The table lists formation energy, volume per atom and band gap for 21 crystals that contain scandium, calculated with r2SCAN+D3(BJ) in VASP.

| crystal | formation energy (eV/atom) | volume per atom (Å³) | band gap (eV) |
|---|---|---|---|
| Sc2BiSbTe6 (Pm) | −0.81 | 31.6 | 0.81 |
| ScAlSe3 (P3m1) | −1.47 | 24.4 | 1.77 |
| Mg2Sc2Te2S3 (P-3m1) | −1.44 | 25.7 | 1.86 |
| Sc2Te2S (Cm) | −1.49 | 26.8 | 0.29 |
| ScAuO2 (P4/mmm) | −1.54 | 14.1 | 0.00 |
| ScSb3Te2Se4 (Cm) | −0.65 | 28.2 | 0.75 |
| ScHO2 (Pnma) | −2.88 | 9.8 | 5.23 |
| ScAgO2 (P4/mmm) | −1.84 | 13.9 | 0.00 |
| ScIn2Sb2As (P-6m2) | −0.34 | 33.8 | 0.00 |
| ScSiTe3 (P-31m) | −0.81 | 30.5 | 0.83 |
| ScHO2 (P6_3/mmc) | −2.81 | 10.0 | 4.22 |
| ScB3N4 (C2/m) | −1.09 | 10.0 | 0.00 |
| ScTaP2Cl2 (P-6m2) | −0.52 | 19.3 | 0.00 |
| ScCl3 (R-3) | −2.48 | 25.5 | 4.12 |
| Sc3SbTe4Se2 (Pm) | −1.24 | 28.5 | 0.82 |
| Sc6Te7Se2 (C2/m) | −1.51 | 28.9 | 0.97 |
| ScHO2 (P2_1/m) | −2.85 | 8.9 | 4.53 |
| ScB6N7 (Fmm2) | −1.21 | 9.3 | 2.09 |
| ScHO2 (R-3m) | −2.81 | 10.0 | 4.52 |
| Sc4Bi2Te8Se (Cm) | −1.05 | 31.2 | 0.85 |
| ScB7N8 (P-6m2) | −0.40 | 9.8 | 0.00 |

ScIn2Sb2As has the highest formation energy (−0.34 eV/atom), ScHO2 (Pnma) the lowest (−2.88 eV/atom). The band gap tends to fall as the formation energy rises, with some exceptions. The comparison between Sc4Bi2Te8Se and ScAgO2 breaks the pattern. The formation energy is −1.05 eV/atom for Sc4Bi2Te8Se and −1.84 eV/atom for ScAgO2, but the band gap of Sc4Bi2Te8Se, 0.85 eV, is larger than the 0.00 eV found for ScAgO2. Crystals that contain hydrogen, 4 in all, show a mean formation energy of −2.84 eV/atom. For the others the mean is −1.17 eV/atom. Some of these crystals exist only on paper, and the calculations do not tell which of them can be made.